The table below lists the density, minimum optical phonon frequency, maximum zone-centre phonon frequency without LO shift and Fermi velocity of 8 crystals of two elements. All values were calculated with PBEsol in VASP.

| crystal | density (g/cm³) | min. optical phonon at Γ (cm⁻¹) | max. phonon at Γ, no LO shift (cm⁻¹) | mean Fermi velocity (×10⁵ m/s) |
|---|---|---|---|---|
| Hg3Bi (Fm-3m) | 13.46 | 52.00 | 60.31 | 7.994 |
| AgMo3 (Cmmm) | 10.50 | 23.68 | 254.67 | 5.900 |
| RhRu3 (P-6m2) | 12.61 | 129.20 | 272.64 | 5.518 |
| Li3Y (Fm-3m) | 2.01 | 222.12 | 320.10 | 2.743 |
| NbAl (Cmmm) | 6.07 | 171.06 | 321.26 | 5.406 |
| NbAl2 (I4/mmm) | 5.04 | 227.92 | 327.17 | 4.444 |
| LiAg2 (CdI2 type) | 7.73 | 54.13 | 360.66 | 11.235 |
| CdSi2 (R-3m) | 4.67 | 48.33 | 442.77 | 11.464 |

In this table, a higher maximum zone-centre phonon frequency without LO shift mostly comes with a lower density. We should read this as a tendency, since not every pair of crystals follows it. LiAg2 does not follow this pattern. Its maximum zone-centre phonon frequency without LO shift of 360.66 cm⁻¹ is higher than the 320.10 cm⁻¹ of Li3Y, yet its density, 7.73 g/cm³, is higher than that of Li3Y (2.01 g/cm³). The crystal with the highest density is Hg3Bi (13.46 g/cm³), and the one with the lowest density is Li3Y (2.01 g/cm³).